### The volume per atom, shortest interatomic distance and band gap of some crystals that contain nitrogen

This table covers 9 crystals that contain nitrogen. For each one it gives the volume per atom, shortest interatomic distance and band gap. We calculated these with r2SCAN, using the unnamed plane-wave code.

```
crystal    structure  volume per atom (Å³)  shortest distance (Å)  band gap (eV)
AsN        CsCl type                 11.32                   2.45            0.0
TaN            P-6m2                 10.77                   2.23            0.0
TiN        rock salt                  9.49                   2.12            0.0
Mo2N        I4_1/amd                 11.96                   2.09            0.0
TaN            P-62m                 11.36                   2.04            0.0
GaN      zinc blende                 11.37                   1.95            2.2
Cu3N           Pm-3m                 13.58                   1.89            0.2
AlN      zinc blende                 10.43                   1.89            3.9
AlN         wurtzite                 10.40                   1.89            4.9
```

In most cases, a larger band gap goes with a smaller shortest interatomic distance. There may be exceptions. GaN and Cu3N go against this trend. The band gap of GaN is larger (2.2 eV against 0.2 eV). But its shortest interatomic distance is larger (1.95 Å against 1.89 Å).